Computed substitution energy and change in volume per atom across copper-doped crystals

Calculated with PBEsol in the unnamed code, the substitution energy and change in volume per atom of 7 copper-doped crystals are collected in the table below.

```
crystal,crystal structure,defect,substitution energy (eV),change in volume (%)
Ta2O5,C2/c,"Cu-doped, cell of 42 atoms",12.37,-1.60
AuSn,NiAs type,"Cu-doped, cell of 32 atoms",0.31,-1.14
MgZn4O5,I4/mmm,"Cu-doped, cell of 50 atoms",2.21,-0.08
Al2Ni3,P4/mmm,"Cu-doped, cell of 40 atoms",0.33,0.27
CrMo3N4,P-6m2,"Cu-doped, cell of 32 atoms",2.77,1.08
Ga5Ni,I4/mcm,"Cu-doped, cell of 24 atoms",0.99,1.27
NiSi2,fluorite,"Cu-doped, cell of 24 atoms",1.86,1.61
```

Change in volume per atom ranges from -1.60 % for Cu-doped Ta2O5 up to 1.61 % for Cu-doped NiSi2. Sorting by substitution energy does not bring the changes in volume per atom into any recognisable pattern. Mean change in volume per atom: 1.05 % for the 3 crystals that contain nickel, -0.43 % for all others. Defect energies here are for neutral defects, with atoms exchanged with the pure elements.